This table covers 19 crystals that contain cadmium. For each crystal it gives density and band gap. The values come from r2SCAN+SOC calculations run in the unnamed code.

```
crystal             density (g/cm³)  band gap (eV)
ZnCd2S3 (P3m1)                 4.58          1.679
Cd2SiGeP4 (I-4)                4.27          1.611
Cd3SeS2 (Imm2)                 5.02          1.264
Cd4SeS3 (P3m1)                 4.95          1.169
K4CdP2 (R-3m)                  2.17          1.169
MgCdSe2 (P-3m1)                5.57          1.094
ZnCd2Se3 (P3m1)                5.46          0.999
ZnCd2Te3 (P3m1)                5.65          0.899
MgCd5Te3Se3 (P3m1)             5.28          0.601
Cd2SiGeAs4 (I-4)               5.28          0.543
CdAg2SiTe4 (I-42m)             5.69          0.447
CaCd3O4 (Pm-3m)                6.95          0.425
CdPb2Te2Se (P-3m1)             7.78          0.239
GaCd3N (Pm-3m)                 7.29          0.000
CdWN2 (P6_3/mmc)              11.90          0.000
Zr4Ti4CdAg3 (I4mm)             7.09          0.000
CdPbS2 (P4/mmm)                6.80          0.000
CdSe (rock salt)               6.92          0.000
MgCdTe2 (P-3m1)                5.93          0.000
```

- The density ranges from 2.17 g/cm³ for K4CdP2 to 11.90 g/cm³ for CdWN2.
- The data show an inverse tendency. A larger band gap generally comes with a lower density.
- CdPb2Te2Se and CdPbS2 are an example of an exception. Although the band gap of CdPb2Te2Se is larger, at 0.239 eV against 0.000 eV, its density is higher, at 7.78 g/cm³ against 6.80 g/cm³.
- Going down the group in the series ZnCd2S3 4.58 g/cm³, ZnCd2Se3 5.46 g/cm³, ZnCd2Te3 5.65 g/cm³, the density increases at every step.